This table lists the longitudinal speed of sound and Young's modulus of 18 crystals of two elements. All values were calculated with r2SCAN in VASP.

| crystal | structure | longitudinal speed of sound (km/s) | Young's modulus (GPa) |
|---|---|---|---|
| SiO2 | C2/m | 10.81 | 407 |
| MoO3 | ReO3 type | 9.48 | 312 |
| NbO2 | rutile | 8.25 | 280 |
| Ir2P | antifluorite | 5.24 | 280 |
| Si3C | Imm2 | 9.89 | 232 |
| IrGe | Pnma | 4.48 | 188 |
| MnAl2 | P4/mmm | 7.07 | 169 |
| Si7Ge | P-4m2 | 8.23 | 165 |
| ZrMo2 | cubic Laves | 5.69 | 163 |
| AgPd3 | Cmmm | 4.49 | 139 |
| Gd2O3 | P-4m2 | 4.85 | 123 |
| PbO2 | Pbcn | 4.38 | 122 |
| InCu3 | Cu3Au type | 4.48 | 110 |
| YCu | CsCl type | 4.50 | 94 |
| LaTe | CsCl type | 3.68 | 72 |
| BaSe | rock salt | 3.78 | 58 |
| SrTe | rock salt | 3.70 | 55 |
| YSb | zinc blende | 3.35 | 14 |

There is a trend here. As the longitudinal speed of sound goes up, the Young's modulus tends to go up too. Expect some exceptions. The trend does not hold for every pair. Compare Gd2O3 with IrGe. The longitudinal speed of sound of Gd2O3 is 4.85 km/s, that of IrGe is 4.48 km/s. But the Young's modulus of Gd2O3 is lower, at 123 GPa against 188 GPa. We see the same kind of exception for Si7Ge and Ir2P. The longitudinal speed of sound is higher for Si7Ge (8.23 km/s) than for Ir2P (5.24 km/s). The Young's modulus does not follow. It is lower for Si7Ge (165 GPa) than for Ir2P (280 GPa). Which crystal has the highest longitudinal speed of sound? It is SiO2, at 10.81 km/s. The lowest belongs to YSb, at 3.35 km/s.